## Crystals that contain erbium: volume per atom and formation energy

For 18 crystals that contain erbium we computed the volume per atom and formation energy with PBE in VASP 6.6.1, and the results are collected in the table. The mean atomic mass is included for reference and is simply worked out from the formula of each crystal.

| crystal | structure | mean atomic mass (u) | volume per atom (Å³) | formation energy (eV/atom) |
|---|---|---|---|---|
| Er2Co12P7 | P-6 | 59.9 | 11.9 | -0.820 |
| Er6Al7Ni16 | Fm-3m | 73.5 | 14.7 | -0.587 |
| ErZn3Co | Pm-3m | 84.5 | 16.6 | -0.213 |
| Er3Cr4Ge4 | Immm | 90.9 | 18.4 | -0.395 |
| ErNiSi | Pnma | 84.7 | 16.6 | -0.839 |
| Er2V9Co3 | Cmcm | 69.3 | 14.9 | 0.015 |
| Er2Fe2CoSn5 | Ibam | 109.9 | 20.4 | -0.214 |
| Er2HfMn20C6 | Fm-3m | 58.1 | 10.5 | 0.041 |
| ErIn4Co | Pmma | 114.2 | 21.9 | -0.173 |
| Er2Mn11Co6C3 | R-3m | 60.4 | 11.8 | -0.038 |
| Er10Al3Ni | P6_3/mmc | 129.4 | 25.9 | -0.283 |
| SmErMn12As7 | P-6 | 71.5 | 14.7 | -0.369 |
| ErMn6Al6 | Immm | 50.7 | 14.4 | -0.252 |
| Er3Co2Si2 | Pbcm | 96.5 | 18.4 | -0.665 |
| Er2Ta3Mn5B5 | Pmmn | 80.4 | 12.1 | -0.388 |
| PrEr2Mn12 | Immm | 75.6 | 14.8 | 0.081 |
| ErFeSi | Pnma | 83.7 | 16.3 | -0.594 |
| Er3GaCoS7 | P6_3 | 71.2 | 19.9 | -1.740 |

Sorted from the largest volume per atom to the smallest volume per atom, the list starts with Er10Al3Ni at 25.9 Å³ and ends with Er2HfMn20C6 at 10.5 Å³. If you compare two crystals from the table, the one with the higher mean atomic mass usually also has the larger volume per atom. Compare Er2Ta3Mn5B5 with Er2V9Co3. Although Er2Ta3Mn5B5 has a higher mean atomic mass (80.4 u versus 69.3 u), its volume per atom is smaller (12.1 Å³ versus 14.9 Å³). If we split the table into the 6 crystals that contain manganese and the rest, the mean volume per atom comes out at 13.1 Å³ and 18.0 Å³ respectively.